### Computed defect formation energy and density of states near the Fermi level of some niobium vacancies in crystals that contain silicon

Calculations with r2SCAN in VASP 6.6.1 give the defect formation energy and density of states near the Fermi level of the 8 niobium vacancies in crystals that contain silicon collected in the table.

| crystal | crystal structure | defect | defect formation energy (eV) | DOS within 0.4 eV of the Fermi level (states/eV per atom) |
|---|---|---|---|---|
| NbSi2 | P6_222 | Nb vacancy, cell of 26 atoms | 4.2 | 0.31 |
| TiNbMoSi6 | P2 | Nb vacancy, cell of 35 atoms | 4.0 | 0.32 |
| Nb10Si6C | P-31m | Nb vacancy (site 3 of 3), cell of 33 atoms | 3.8 | 0.44 |
| Nb2MoSi6 | C222 | Nb vacancy, cell of 35 atoms | 3.7 | 0.28 |
| Ti2NbSi2 | P4/mbm | Nb vacancy, cell of 29 atoms | 3.6 | 0.57 |
| TiNb2MoSi8 | C222 | Nb vacancy, cell of 23 atoms | 3.3 | 0.32 |
| HfTiNb2Si4 | R3m | Nb vacancy (site 1 of 2), cell of 31 atoms | 2.2 | 0.47 |
| Ti5Nb3Si8 | Cmmm | Nb vacancy (next to 2 Nb, 8 Si and 2 Ti), cell of 31 atoms | 1.8 | 0.59 |

As a rule, though not always, the crystals whose defect formation energy is higher are those whose density of states near the Fermi level is lower. The tendency has exceptions. One is the Nb vacancy in TiNbMoSi6, which has a higher defect formation energy than the Nb vacancy in Nb2MoSi6 (4.0 eV against 3.7 eV) but a density of states near the Fermi level of 0.32 states/eV per atom, higher than the 0.28 states/eV per atom of the Nb vacancy in Nb2MoSi6. Of all the crystals listed, the Nb vacancy in Ti5Nb3Si8 has the highest density of states near the Fermi level (0.59 states/eV per atom) and the Nb vacancy in Nb2MoSi6 the lowest (0.28 states/eV per atom).